Using SIESTA at the PW91 level, the net spin moments per atom were computed for 7 crystals of four elements, and the table below reports them. Unlike the other columns, the mean atomic mass comes from the formula of each crystal rather than from the calculations.

```
crystal      structure  net moment per atom (μB)  mean atomic mass (u)
Sr2Cu3Br2O4     I4/mmm                     0.000                    54
SrLaCoO4          Cmcm                     0.243                    50
Ti3Co3Si2Ge        P-6                     0.044                    50
Sc2TiBiO6          R32                     0.074                    44
TiNbV2S8            Pm                     0.224                    42
CrInAsO6          P312                     0.222                    38
LiMnPO4           Pnma                     0.714                    22
```

Looking at the net spin moment per atom column, LiMnPO4 stands at the top with 0.714 μB, whereas Sr2Cu3Br2O4, at 0.000 μB, has the smallest net spin moment per atom of the table. In general, a larger net spin moment per atom goes along with a lower mean atomic mass in these crystals, with some exceptions. A counterexample appears with SrLaCoO4 and CrInAsO6: with 0.243 μB against 0.222 μB, SrLaCoO4 has the larger net spin moment per atom, and still its mean atomic mass is higher, at 50 u compared with 38 u.

Whether every crystal listed here can actually be made is not something these calculations reveal, and some are known only as hypothetical structures.